### Lattice parameter a, elastic constant C13 and shear modulus calculated for crystals of space group P-42m

The 9 crystals of space group P-42m in the table below were treated with PET-OMAD-S in UPET, and their calculated lattice parameter a, elastic constant C13 and shear modulus are listed.

<table>
<tr><th>crystal</th><th>a (Å)</th><th>C13 (GPa)</th><th>shear modulus (GPa)</th></tr>
<tr><td>Ag2HgI4</td><td>6.3502</td><td>12.19</td><td>5</td></tr>
<tr><td>CaAl2Te4</td><td>5.9301</td><td>16.68</td><td>5</td></tr>
<tr><td>Al2HgTe4</td><td>5.9357</td><td>21.30</td><td>15</td></tr>
<tr><td>Cd4TeSe2S</td><td>6.1236</td><td>44.38</td><td>15</td></tr>
<tr><td>AlGaIn2As4</td><td>5.8674</td><td>46.07</td><td>29</td></tr>
<tr><td>Ga4SbAs2P</td><td>5.7222</td><td>45.47</td><td>37</td></tr>
<tr><td>Si14GeC</td><td>5.3092</td><td>67.37</td><td>56</td></tr>
<tr><td>ScAl2GaN4</td><td>4.5142</td><td>144.68</td><td>75</td></tr>
<tr><td>Al2GaInN4</td><td>4.5626</td><td>140.49</td><td>87</td></tr>
</table>

Crystals with a higher elastic constant C13 generally have a higher shear modulus as well. This tendency is not without exceptions. AlGaIn2As4 has a higher elastic constant C13 than Ga4SbAs2P (46.07 GPa against 45.47 GPa), yet its shear modulus is lower (29 GPa against 37 GPa). The 4 crystals that contain gallium have a mean elastic constant C13 of 94.18 GPa, compared with 32.38 GPa for the remainder.